This page collects calculated elastic constant C13, Young's modulus and formation energy for 9 crystals that contain lead. The calculations used SevenNet-l3i5 as implemented in SevenNet 0.13.0.

| crystal | structure | C13 (GPa) | Young's modulus (GPa) | formation energy (eV/atom) |
|---|---|---|---|---|
| ZrAl2PbO6 | P-3m1 | 125 | 132 | −2.483 |
| Ti2SnPbO6 | R-3 | 37 | 82 | −2.141 |
| TiNbPb2O6 | R3m | 78 | 141 | −2.117 |
| CsPbIF2 | P4/mmm | 7 | 30 | −1.968 |
| Ni3SnPbS2 | R-3m | 50 | 54 | −0.381 |
| Th3Pb2 | P4/mbm | 66 | 58 | −0.273 |
| PtPb2 | P31m | 18 | 23 | −0.167 |
| MgCdPb2Sb4 | I-4 | 27 | 19 | −0.034 |
| SiSn2Pb | R3m | 32 | 33 | 0.233 |

The formation energy is highest for SiSn2Pb and lowest for ZrAl2PbO6, with values of 0.233 eV/atom and −2.483 eV/atom. There is a general tendency for the Young's modulus to be lower in crystals where the formation energy is higher.

The tendency does not hold for Th3Pb2 and CsPbIF2. With a formation energy of −0.273 eV/atom against −1.968 eV/atom, Th3Pb2 still has a Young's modulus of 58 GPa, which is higher than the 30 GPa of CsPbIF2. The mean formation energy is −2.247 eV/atom for the 3 crystals that contain oxygen and −0.432 eV/atom for all others.